I ran HSE06@PBE calculations in GPAW 26.7.0 on 11 crystals that contain magnesium to get their band gaps. The table gives the results. Before these calculations I relaxed the structures with r2SCAN. The mean atomic mass is determined by the formula and is not a computed result.

| crystal | structure | band gap (eV) | mean atomic mass (u) |
|---|---|---|---|
| Na4Mg2SeS3 | Amm2 | 3.4 | 32 |
| MgZn2Hg2S5 | Imm2 | 2.0 | 72 |
| Mg5CdO6 | Cm | 3.7 | 27 |
| Mg3CdTeS3 | P3m1 | 1.7 | 51 |
| MgRh2O4 | spinel | 2.9 | 42 |
| MgZn8CdSe10 | P3m1 | 1.9 | 72 |
| Mg2Ge2N3Cl3 | R3 | 3.0 | 34 |
| Mg2Zn5CdO8 | P1 | 2.8 | 38 |
| CaMg2As2 | P-3m1 | 2.0 | 48 |
| Na4Mg2SeS3 | Fmm2 | 3.6 | 32 |
| MgZnO2 | P-3m1 | 3.8 | 30 |

I see the mean atomic mass and the band gap moving in opposite directions in most cases: a crystal with a higher mean atomic mass usually has a smaller band gap. An exception I find is MgZn2Hg2S5, whose mean atomic mass (72 u) is higher than that of Mg3CdTeS3 (51 u) while its band gap (2.0 eV) is larger than that of Mg3CdTeS3 (1.7 eV).

The band gap ranges from 1.7 eV for Mg3CdTeS3 to 3.8 eV for MgZnO2. Averaged over the 4 crystals that contain oxygen, the band gap is 3.3 eV. For the rest it is 2.5 eV.